### Transverse speed of sound, maximum zone-centre phonon frequency without LO shift and elastic constant C12 across crystals of space group P4/mmm

Here we have 7 crystals of space group P4/mmm, and the table gives their transverse speed of sound, maximum zone-centre phonon frequency without LO shift and elastic constant C12 as we calculate them with PBE in Quantum ESPRESSO 7.5. We don't compute the mean atomic mass. It follows directly from the chemical formula.

| crystal | transverse speed of sound (km/s) | mean atomic mass (u) | max. phonon at Γ, no LO shift (cm⁻¹) | C12 (GPa) |
|---|---|---|---|---|
| CaPbTe2 | 1.92 | 126 | 140.5 | 35 |
| GeSnS2 | 2.80 | 64 | 153.2 | 54 |
| BaSrTeO | 2.27 | 92 | 183.3 | 31 |
| BaSrSeO | 2.52 | 80 | 189.2 | 37 |
| BaSrSO | 2.77 | 68 | 230.8 | 41 |
| Al2NiRu | 3.82 | 53 | 373.0 | 130 |
| Mg3ZnO4 | 4.85 | 25 | 587.3 | 53 |

The table shows a clear tendency. Crystals whose elastic constant C12 is higher mostly have a mean atomic mass that is lower. Not every pair follows it. CaPbTe2 has an elastic constant C12 of 35 GPa and BaSrTeO one of 31 GPa, but the mean atomic mass of CaPbTe2 is 126 u, which is higher than the 92 u of BaSrTeO.